**Crystals that contain scandium: effective hole mass and band gap**

This log entry collects the effective hole mass and band gap of 6 crystals that contain scandium, calculated at the PW91 level in SIESTA. Before these calculations, all crystal structures had been relaxed with r2SCAN. The mean atomic mass follows from the formula alone and is not an output of the runs.

| crystal | structure | hole mass (mₑ) | band gap (eV) | mean atomic mass (u) |
|---|---|---|---|---|
| KScHf2O6 | Amm2 | 1.79 | 3.39 | 54 |
| YScInN3 | I4mm | 0.36 | 0.63 | 48 |
| KScSn2O6 | Amm2 | 1.59 | 1.11 | 42 |
| YSc2Ga2N5 | Imm2 | 0.41 | 0.81 | 39 |
| KScZr2O6 | Amm2 | 1.80 | 3.33 | 36 |
| KScTi2O6 | Amm2 | 1.61 | 2.40 | 28 |

At the top of the range sits KScZr2O6, with an effective hole mass of 1.80 mₑ. YScInN3 is at the bottom with 0.36 mₑ. Sorting by band gap roughly sorts by effective hole mass as well, with a larger band gap usually meaning a larger effective hole mass. Compared with KScZr2O6, KScHf2O6 has a larger band gap, 3.39 eV against 3.33 eV, and nevertheless a smaller effective hole mass, 1.79 mₑ against 1.80 mₑ.

Usually PW91 gives band gaps below the measured ones.